## Table of outward shift of the neighbours and maximum shift of a host atom, oxygen vacancies in crystals that contain oxygen

Calculated values of outward shift of the neighbours and maximum shift of a host atom for 10 oxygen vacancies in crystals that contain oxygen follow. Method: GFN1-xTB. Program: tblite 0.8.0.

| crystal | crystal structure | defect | mean outward shift of neighbours (Å) | max. shift of a host atom (Å) |
|---|---|---|---|---|
| TiRu3O8 | R-3 | O vacancy (next to 2 Ru and 1 Ti), cell of 23 atoms | 0.119 | 0.25 |
| MgGa2O4 | Imma | O vacancy (next to 3 Ga and 1 Mg), cell of 27 atoms | 0.009 | 0.40 |
| Ga2O3 | C2/m | O vacancy (site 2 of 3), cell of 29 atoms | -0.027 | 0.54 |
| Ga3InO6 | Cm | O vacancy (site 4 of 6), cell of 29 atoms | -0.054 | 0.56 |
| Ti2O | CdI2 type | O vacancy, cell of 26 atoms | -0.082 | 0.09 |
| AlGa3O6 | R3 | O vacancy (site 1 of 2), cell of 39 atoms | -0.082 | 0.89 |
| MgGa4CdO8 | F-43m | O vacancy (next to 1 Cd and 3 Ga), cell of 27 atoms | -0.109 | 1.13 |
| RuO2 | rutile | O vacancy, cell of 23 atoms | -0.117 | 0.23 |
| CaGa4O7 | C2/c | O vacancy (site 4 of 4), cell of 23 atoms | -0.258 | 0.38 |
| Ga2SiO5 | Pnma | O vacancy (site 2 of 4), cell of 31 atoms | -0.402 | 0.69 |

Range of the outward shift of the neighbours: from -0.402 Å for the O vacancy in Ga2SiO5 to 0.119 Å for the O vacancy in TiRu3O8. The outward shift of the neighbours and the maximum shift of a host atom show no consistent connection here.